Calculations with r2SCAN in the unnamed code gave the maximum shift of a host atom, gap between filled and empty levels and defect formation energy shown here. The table contains 9 silicon vacancies.

```
crystal	crystal structure	defect	max. shift of a host atom (Å)	gap between filled and empty levels (eV)	defect formation energy (eV)
Sr3CaSi8	R32	Si vacancy (site 1 of 2), cell of 23 atoms	0.57	0.00	1.19
Si2Ge3Sn	P3m1	Si vacancy (site 2 of 4), cell of 47 atoms	2.10	0.00	2.65
Si5GeSn2	Cm	Si vacancy (site 3 of 3), cell of 31 atoms	0.62	0.00	2.12
Ti2Pt2SiGe	R3m	Si vacancy, cell of 23 atoms	0.08	0.00	4.19
SiC	C2/m	Si vacancy (3-fold site), cell of 47 atoms	0.27	0.05	3.14
ZrHfSi2O8	I-4m2	Si vacancy (site 2 of 2), cell of 35 atoms	0.10	0.08	16.01
HfSiO4	I4_1/amd	Si vacancy, cell of 35 atoms	0.10	0.10	15.96
TiSiC2	Cm	Si vacancy (site 4 of 5), cell of 39 atoms	1.65	0.46	6.01
YTaSi2O8	I-4m2	Si vacancy (site 1 of 2), cell of 35 atoms	0.50	2.44	11.70
```

In most cases, the crystal with the larger gap between filled and empty levels also has the higher defect formation energy. Some pairs break this pattern. The Si vacancy in TiSiC2 and the Si vacancy in ZrHfSi2O8 form an exception. The gap between filled and empty levels of the Si vacancy in TiSiC2 is 0.46 eV, against 0.08 eV for the Si vacancy in ZrHfSi2O8. The defect formation energy of the Si vacancy in TiSiC2 is 6.01 eV, which is lower than the 16.01 eV of the Si vacancy in ZrHfSi2O8. For the 3 crystals that contain oxygen, the gap between filled and empty levels averages 0.87 eV. For all others it averages 0.09 eV.

All defects are neutral. Their energies refer to atoms exchanged with the pure elements.